### Formation energy, volume per atom and density for crystals that contain nitrogen

The table lists formation energy, volume per atom and density for 17 crystals that contain nitrogen, calculated with SevenNet-l3i5 in SevenNet 0.13.0.

<table>
<tr><th>crystal</th><th>formation energy (eV/atom)</th><th>volume per atom (Å³)</th><th>density (g/cm³)</th></tr>
<tr><td>AlGaBN3 (P3m1)</td><td>−0.729</td><td>9.40</td><td>4.40</td></tr>
<tr><td>NbVN2 (P-6m2)</td><td>−0.932</td><td>9.98</td><td>7.15</td></tr>
<tr><td>TiWN2 (P-3m1)</td><td>−0.893</td><td>10.12</td><td>10.65</td></tr>
<tr><td>WMoN2 (P-6m2)</td><td>−0.234</td><td>10.45</td><td>12.23</td></tr>
<tr><td>ZrTiMo2N4 (P4mm)</td><td>−0.903</td><td>10.63</td><td>7.56</td></tr>
<tr><td>NbNO (P2_1/c)</td><td>−1.654</td><td>11.11</td><td>6.12</td></tr>
<tr><td>Ga3AlN4 (P3m1)</td><td>−0.742</td><td>11.45</td><td>5.30</td></tr>
<tr><td>YScAlN3 (P3m1)</td><td>−1.484</td><td>11.57</td><td>4.85</td></tr>
<tr><td>Sc2AlIn3N6 (P2/m)</td><td>−0.636</td><td>11.82</td><td>6.39</td></tr>
<tr><td>YSc2AlInN5 (Imm2)</td><td>−1.206</td><td>11.98</td><td>5.42</td></tr>
<tr><td>Hf2CN (P2/m)</td><td>−1.460</td><td>12.15</td><td>13.09</td></tr>
<tr><td>GeSnN2 (R-3m)</td><td>0.540</td><td>12.92</td><td>7.05</td></tr>
<tr><td>AlGa5AsN5 (Cm)</td><td>−0.373</td><td>13.12</td><td>5.49</td></tr>
<tr><td>Lu3In2N5 (C2/m)</td><td>−1.059</td><td>13.24</td><td>10.34</td></tr>
<tr><td>Y3AlInN5 (Imm2)</td><td>−1.063</td><td>13.40</td><td>5.93</td></tr>
<tr><td>Hf2Si3PbN8 (Pm)</td><td>−0.755</td><td>13.56</td><td>6.65</td></tr>
<tr><td>YN (rock salt)</td><td>−1.720</td><td>14.90</td><td>5.74</td></tr>
</table>

In this table, formation energy does not follow volume per atom in any clear way. Formation energy ranges from −1.720 eV/atom for YN to 0.540 eV/atom for GeSnN2. Of the crystals listed, 4 contain yttrium. Their mean formation energy is −1.368 eV/atom, against −0.756 eV/atom for the others. Some of these crystals exist only on paper. The calculations do not show whether each can be made.